The table lists the distance to the site's neighbours, change in volume per atom and density of states near the Fermi level of 18 point defects in crystals that contain niobium, calculated with PBEsol in VASP 6.6.1.

| crystal | crystal structure | defect | mean distance to neighbours (Å) | change in volume (%) | DOS within 0.4 eV of the Fermi level (states/eV per atom) |
|---|---|---|---|---|---|
| HfNb2CN2 | P-3m1 | 25% Zr | 2.297 | 2.226 | 0.3 |
| NbSiC2 | R3m | 25% Al | 2.031 | 1.835 | 0.4 |
| Nb3Ga2 | P4/mbm | Ta-doped, cell of 30 atoms | 2.710 | -0.076 | 0.4 |
| NbW2CN2 | Cm | 25% Ta | 2.198 | 0.045 | 0.3 |
| TaNbN2 | P-3m1 | 25% S | 2.488 | 9.554 | 0.4 |
| HfNb2Mo3N6 | P-6m2 | 16.7% C | 2.167 | 0.336 | 0.4 |
| Nb3Al | Pm-3n | 25% Zn | 2.882 | -0.447 | 1.3 |
| Ta3Nb3CN5 | P4mm | 10% Se | 2.837 | 13.580 | 0.4 |
| Nb2SnC | P6_3/mmc | 25% O | 2.150 | 0.069 | 0.5 |
| TaNb2Al12Mo | Pmmm | 4.17% Ge | 2.820 | -0.059 | 0.3 |
| TaNbCN | R-3m | W-doped, cell of 32 atoms | 2.193 | -0.277 | 0.3 |
| TaNbP2 | Pmm2 | Bi-doped, cell of 32 atoms | 2.707 | 2.815 | 0.3 |
| HfTaNbC3 | Imm2 | 16.7% N | 2.285 | -0.595 | 0.3 |
| NbCrN | P4/nmm | 25% Bi | 2.358 | 7.243 | 0.5 |
| Ti3Nb3Al2C4 | P-3m1 | 11.1% Hf | 2.242 | 1.151 | 0.3 |
| TaNb2N3 | P-6m2 | P-doped, cell of 24 atoms | 2.336 | 3.932 | 0.1 |
| Ta2NbN3 | Amm2 | 16.7% O | 2.237 | 0.454 | 0.3 |
| NbCo3 | Cu3Au type | Zr-doped, cell of 32 atoms | 2.577 | 0.802 | 1.1 |

The change in volume per atom ranges from -0.595 % for HfTaNbC3 with 16.7% N to 13.580 % for Ta3Nb3CN5 with 10% Se. Change in volume per atom and distance to the site's neighbours show no systematic correlation here. Mean change in volume per atom: 4.121 % for the 9 crystals that contain nitrogen, 0.611 % for the rest.